Table: change in volume per atom and distance to the site's neighbours of point defects in crystals that contain silicon

Listed below are the change in volume per atom and distance to the site's neighbours of 8 point defects in crystals that contain silicon, as calculated with PET-OMat-S in UPET.

```
crystal     crystal structure                      defect  change in volume (%)  mean distance to neighbours (Å)
BaSc4Si3               P4/mmm                      25% Mn                 -5.68                             2.95
NbSi2                  P6_422  Ni-doped, cell of 27 atoms                 -0.01                             2.83
Co3Ni2Si10               R-3m                      25% Au                  3.72                             2.64
NiSi3P4                 I-42m  In-doped, cell of 32 atoms                  2.39                             2.51
CoSi2                fluorite  Pt-doped, cell of 24 atoms                  3.64                             2.48
Si3Ge5Sn2                 R3m                        5% C                 -3.22                             2.15
Si9GeC4                    Cm  Ga-doped, cell of 28 atoms                  0.04                             1.99
Si3SnO8                  Immm                    8.33% Ga                  2.36                             1.98
```

The distance to the site's neighbours is largest for BaSc4Si3 with 25% Mn (2.95 Å) and smallest for Si3SnO8 with 8.33% Ga (1.98 Å). There is no clear connection between the change in volume per atom and the distance to the site's neighbours of these crystals. In-doped NiSi3P4 and Si3SnO8 with 8.33% Ga have nearly the same change in volume per atom (2.39 % and 2.36 %), but clearly different values of the distance to the site's neighbours: 2.51 Å and 1.98 Å.